The bulk modulus, density, mean nearest-neighbour distance and band gap listed here for 10 crystals that contain oxygen are calculated values. We obtained them with PBEsol in the unnamed code.

| crystal | structure | bulk modulus (GPa) | density (g/cm³) | mean nearest-neighbour distance (Å) | band gap (eV) |
|---|---|---|---|---|---|
| RbKW2O6 | Fm-3m | 219.11 | 8.010 | 2.1310 | 0.00 |
| ZrGe3O8 | Cmmm | 218.99 | 5.888 | 1.9167 | 1.86 |
| ZnAlGaO4 | Imma | 193.82 | 5.413 | 1.9361 | 3.16 |
| NiCuO2 | P-4m2 | 186.03 | 6.339 | 1.8877 | 0.00 |
| TiIn3O6 | R3 | 152.44 | 6.608 | 2.0525 | 0.00 |
| MgZnHgO3 | P3m1 | 113.65 | 7.009 | 1.9955 | 0.00 |
| Cd2SO | P4/mmm | 102.84 | 6.902 | 2.5010 | 0.00 |
| Lu2Pb2O7 | C2/m | 96.90 | 7.995 | 2.0816 | 1.06 |
| Ca2Nb2O7 | C2/m | 91.54 | 3.609 | 1.9343 | 4.07 |
| BaAlBO3F2 | P-62c | 76.55 | 4.538 | 1.7300 | 6.31 |

The highest density here is that of RbKW2O6, 8.010 g/cm³, and the lowest is that of Ca2Nb2O7, 3.609 g/cm³. As a rule, the density is lower where the band gap is larger. This is a tendency, not a strict law. Lu2Pb2O7 and NiCuO2 go against this tendency. Lu2Pb2O7 has the larger band gap of the two (1.06 eV against 0.00 eV), yet its density (7.995 g/cm³) is higher than that of NiCuO2 (6.339 g/cm³).